Table of lattice parameter b and density of states near the Fermi level: crystals of space group P2_1

For 15 crystals of space group P2_1, unnamed-code calculations at the PBEsol level give the lattice parameter b and density of states near the Fermi level shown below.

| crystal | b (Å) | DOS within 0.2 eV of the Fermi level (states/eV per atom) |
|---|---|---|
| CrCoSi2 | 4.404 | 0.796 |
| CoNiSiGe | 4.498 | 0.442 |
| Fe2SiGe | 4.505 | 0.968 |
| Ni2SiGe | 4.520 | 0.360 |
| Mn2SiGe | 4.554 | 0.684 |
| CoRuSi2 | 4.561 | 0.567 |
| FeMoSi2 | 4.621 | 0.778 |
| Pt2SiGe | 4.630 | 0.311 |
| CoIrSiGe | 4.705 | 0.306 |
| CoPdGe2 | 4.735 | 0.511 |
| MnReGe2 | 4.762 | 0.583 |
| NbMnSi2 | 4.806 | 0.664 |
| PdPtGe2 | 4.881 | 0.295 |
| PdIrGe2 | 4.922 | 0.540 |
| NbMnSn2 | 5.257 | 0.697 |

Lattice parameter b and density of states near the Fermi level are not clearly related in these data. For CoNiSiGe and Fe2SiGe, lattice parameter b is nearly equal (4.498 Å against 4.505 Å), while density of states near the Fermi level differs clearly (0.442 states/eV per atom against 0.968 states/eV per atom). Averaged over the 10 crystals that contain germanium, the density of states near the Fermi level is 0.500 states/eV per atom. Over the remaining crystals it is 0.700 states/eV per atom. The density of states near the Fermi level is highest for Fe2SiGe, at 0.968 states/eV per atom, and lowest for PdPtGe2, at 0.295 states/eV per atom.